The table lists the bulk modulus, formation energy and shear modulus of 8 crystals of four elements. All values were calculated with MACE-MPA-0 in MACE.

```
crystal,bulk modulus (GPa),formation energy (eV/atom),shear modulus (GPa)
CdHg3Te3S (Pmm2),36.7,-0.24,13.5
AlIn2Sb2N (P3m1),51.2,0.03,13.8
Na2LiSbO4 (P-6m2),60.9,-1.46,15.2
Cd4Te2SeS (C2/m),46.9,-0.38,19.2
TiVSn2S8 (C2/m),42.9,-0.67,23.3
Ga2AgAuO4 (P-6m2),135.3,-1.33,52.1
Ca2TiSnO6 (P4/mmm),169.1,-2.72,92.2
SiGeSn2O8 (P-1),198.9,-1.99,114.0
```

In general, a higher formation energy goes with a lower shear modulus, with some exceptions. For TiVSn2S8 and Na2LiSbO4 the order is not as expected. TiVSn2S8 has a higher formation energy (-0.67 eV/atom against -1.46 eV/atom) and a higher shear modulus (23.3 GPa against 15.2 GPa).

AlIn2Sb2N has the highest formation energy, at 0.03 eV/atom, and Ca2TiSnO6 the lowest, at -2.72 eV/atom. The mean formation energy is -1.88 eV/atom over the 4 crystals that contain oxygen and -0.32 eV/atom over the remaining ones.